The table below lists the maximum atomic spin moment and band gap on the k-point mesh of 9 crystals of four elements, calculated with PBE+U in VASP. Gaps under 0.1 eV are given as zero. Unlike the other columns, the mean atomic mass is not a result of the calculations but is obtained from the formula of each crystal.

```
crystal      structure  max. spin moment of an atom (μB)  mean atomic mass (u)  gap on the k-point mesh (eV)
LaGd2Al4Au4       Immm                               7.0                   123                           0.0
GdYMnSe4          P2_1                               6.9                    88                           0.7
EuAl3GaRh         Pmma                               6.7                    68                           0.0
SrEu2Co6P6        Immm                               6.7                    62                           0.0
Ba4Cr3SnO12       C2/m                               2.1                    51                           0.6
Cs2CrCuF6       I4/mmm                               2.9                    50                           1.6
CsMnBO3          P2_13                               4.6                    41                           2.9
NaCo2SbO4       P4/nmm                               2.6                    41                           2.0
K2CrAuF8          Immm                               3.0                    40                           2.0
```

Taking separately the 3 crystals that contain oxygen, one finds a mean band gap on the k-point mesh of 1.8 eV for them and of 0.7 eV for the rest. The data suggest an inverse tendency: where the band gap on the k-point mesh is larger, the mean atomic mass is usually lower. GdYMnSe4 and SrEu2Co6P6 go against this tendency. GdYMnSe4 has the larger band gap on the k-point mesh of the two (0.7 eV against 0.0 eV). Yet its mean atomic mass is higher: 88 u against 62 u.